For 7 bismuth-doped crystals, the substitution energy, change in volume per atom and maximum gap near the Fermi level were calculated in the unnamed code at the r2SCAN level and are listed in the table.

| crystal | crystal structure | defect | substitution energy (eV) | change in volume (%) | max. gap near the Fermi level (eV) |
|---|---|---|---|---|---|
| MgTe | R3m | Bi-doped, cell of 42 atoms | 2.9 | 0.612 | 1.811 |
| GeO2 | P3_121 | Bi-doped, cell of 27 atoms | 3.7 | 5.343 | 2.233 |
| SiO2 | C2/c | Bi-doped, cell of 24 atoms | 7.8 | 4.661 | 4.168 |
| CdSe | zinc blende | Bi-doped, cell of 32 atoms | 2.5 | 2.764 | 1.256 |
| MnAl2O4 | spinel | Bi-doped, cell of 56 atoms | 6.6 | 2.538 | 2.924 |
| HfSiN2O | P2_1 | Bi-doped, cell of 30 atoms | 7.0 | 4.658 | 2.143 |
| Al3In4Sb7 | Cm | Bi-doped, cell of 42 atoms | 0.4 | 0.396 | 0.668 |

The maximum gap near the Fermi level is largest for Bi-doped SiO2 and smallest for Bi-doped Al3In4Sb7, with values of 4.168 eV and 0.668 eV. The substitution energy mostly follows the maximum gap near the Fermi level. A crystal whose maximum gap near the Fermi level is larger usually also has a higher substitution energy.

Compare Bi-doped GeO2 and Bi-doped HfSiN2O: the maximum gap near the Fermi level of Bi-doped GeO2 is larger (2.233 eV against 2.143 eV), while its substitution energy of 3.7 eV is lower than the 7.0 eV of Bi-doped HfSiN2O. Crystals that contain oxygen (4 of them) average 2.867 eV in maximum gap near the Fermi level, compared with 1.245 eV for the remaining entries. The defects are neutral, and their energies are for atoms exchanged with the pure elements.